Volume per atom and density in crystals of two elements

Below you find the volume per atom and density of 9 crystals of two elements. None of these values were measured. They were calculated with MS2 in GPAW 26.7.0. One column is different from the others. The mean atomic mass comes from the formula, not from the calculations.

| crystal | structure | mean atomic mass (u) | volume per atom (Å³) | density (g/cm³) |
|---|---|---|---|---|
| Na3Sb | Fm-3m | 47.68 | 25.79 | 3.071 |
| AlAs | rock salt | 50.95 | 18.04 | 4.691 |
| GeSn | Pmma | 95.67 | 28.50 | 5.575 |
| InSb | zinc blende | 118.29 | 34.30 | 5.727 |
| CdTe | NiAs type | 120.00 | 27.30 | 7.299 |
| HgTe | zinc blende | 164.09 | 34.35 | 7.934 |
| HfAl | Cmcm | 102.74 | 18.55 | 9.195 |
| HfC | zinc blende | 95.25 | 15.77 | 10.030 |
| HfC | NiAs type | 95.25 | 13.04 | 12.126 |

There is a tendency in the table. Crystals with a larger volume per atom generally show a higher mean atomic mass. It holds for most crystals, but not necessarily for all. Be careful with this trend. For Na3Sb, the volume per atom is 25.79 Å³ and the mean atomic mass is 47.68 u. For HfC (zinc blende), the volume per atom is 15.77 Å³ and the mean atomic mass is 95.25 u. Here the larger volume per atom comes with a mean atomic mass that is lower. The table contains 3 crystals that contain hafnium. For these, the mean volume per atom comes to 15.79 Å³. For all others it comes to 28.05 Å³.